The table holds calculated density of states near the Fermi level, Fermi velocity and volume per atom of 6 elemental crystals. Method: rev-vdW-DF2. Program: VASP.

| crystal | DOS within 0.2 eV of the Fermi level (states/eV per atom) | mean Fermi velocity (×10⁵ m/s) | volume per atom (Å³) |
|---|---|---|---|
| Br (I4/mmm) | 0.45 | 12.224 | 28.334 |
| Cr (bcc) | 0.71 | 5.313 | 11.225 |
| Rh (hcp) | 1.67 | 4.035 | 13.841 |
| Rb (fcc) | 0.90 | 7.101 | 85.867 |
| Mg (hcp) | 0.38 | 9.965 | 22.640 |
| Hf (fcc) | 1.44 | 4.738 | 21.858 |

The Fermi velocity is highest for Br (12.224 ×10⁵ m/s) and lowest for Rh (4.035 ×10⁵ m/s). Crystals with a higher Fermi velocity mostly have a lower density of states near the Fermi level. Br and Mg break the trend. The Fermi velocity is higher for Br (12.224 ×10⁵ m/s) than for Mg (9.965 ×10⁵ m/s). The density of states near the Fermi level is higher for Br (0.45 states/eV per atom) than for Mg (0.38 states/eV per atom).